For 12 films with (0001) faces we calculated the work function and net spin moment per atom with r2SCAN in VASP 6.6.1, and the table collects the results. The geometry of each crystal comes from an earlier relaxation with PBEsol.

```
crystal        crystal structure                     film  work function (eV)  net moment per atom (μB)
Ce2SeO2(0001)                  –  12 Å, Se at the surface                 5.7                       0.4
Co2Ni(0001)            CdI2 type                    6.0 Å                 5.2                       1.5
Co(0001)                P6_3/mmc                    4.0 Å                 5.0                       1.8
Ni(0001)                     hcp                    6.0 Å                 4.9                       0.8
TaCo3(0001)                 R-3m                   10.3 Å                 4.9                       0.6
GaFe3(0001)             P6_3/mmc                    4.1 Å                 4.8                       2.0
CoNi2(0001)                P-3m1                   18.0 Å                 4.7                       1.1
GaCo3(0001)             P6_3/mmc                    4.0 Å                 4.7                       1.3
Fe3Ni2(0001)                R-3m                    4.0 Å                 4.5                       2.0
Mn3Sn(0001)             P6_3/mmc                    4.2 Å                 4.2                       2.7
VSi2(0001)                P6_422                   10.6 Å                 4.1                       0.3
Li2Mn(0001)                    –  15 Å, Mn at the surface                 3.6                       1.5
```

Knowing the net spin moment per atom of a crystal here doesn't let you guess its work function. There is no clear pattern between them. If you scan the net spin moment per atom column, the top value belongs to Mn3Sn(0001) with 2.7 μB and the bottom value to VSi2(0001) with 0.3 μB.